For this exercise I calculated the effective electron mass, effective hole mass and band gap of 8 crystals that contain tellurium with TASK, running VASP 6.6.1, and collected the results in the table below. For the structures themselves I relied on a prior relaxation with r2SCAN. Unlike the other columns, the mean atomic mass needs no calculation beyond the formula.

```json
[
  {"crystal": "TeSO6", "structure": "R-3", "electron mass (mₑ)": 0.6, "hole mass (mₑ)": 2.37, "mean atomic mass (u)": 32.0, "band gap (eV)": 2.28},
  {"crystal": "Mg2AlAgTe4", "structure": "I-42m", "electron mass (mₑ)": 0.2, "hole mass (mₑ)": 0.71, "mean atomic mass (u)": 86.7, "band gap (eV)": 3.31},
  {"crystal": "Mg2AlAuTe4", "structure": "I-42m", "electron mass (mₑ)": 0.2, "hole mass (mₑ)": 0.63, "mean atomic mass (u)": 97.9, "band gap (eV)": 2.35},
  {"crystal": "Mg2Zn3TeS4", "structure": "R3m", "electron mass (mₑ)": 0.3, "hole mass (mₑ)": 0.45, "mean atomic mass (u)": 50.1, "band gap (eV)": 1.66},
  {"crystal": "LiInTe2", "structure": "P3m1", "electron mass (mₑ)": 0.4, "hole mass (mₑ)": 0.44, "mean atomic mass (u)": 94.2, "band gap (eV)": 1.21},
  {"crystal": "Zn2TeSe", "structure": "I-42d", "electron mass (mₑ)": 0.2, "hole mass (mₑ)": 0.38, "mean atomic mass (u)": 84.3, "band gap (eV)": 2.62},
  {"crystal": "HfRuTe", "structure": "half-Heusler", "electron mass (mₑ)": 0.2, "hole mass (mₑ)": 0.27, "mean atomic mass (u)": 135.7, "band gap (eV)": 0.74},
  {"crystal": "ZnCdHgTe3", "structure": "Imm2", "electron mass (mₑ)": 0.1, "hole mass (mₑ)": 0.19, "mean atomic mass (u)": 126.9, "band gap (eV)": 1.14}
]
```

The largest effective hole mass in the table belongs to TeSO6 (2.37 mₑ), the smallest to ZnCdHgTe3 (0.19 mₑ). On the whole, mean atomic mass falls as effective hole mass rises in this table, though not in every case. There are exceptions, such as Mg2AlAuTe4 and Zn2TeSe: Mg2AlAuTe4 has the larger effective hole mass (0.63 mₑ against 0.38 mₑ), yet its mean atomic mass is higher (97.9 u against 84.3 u).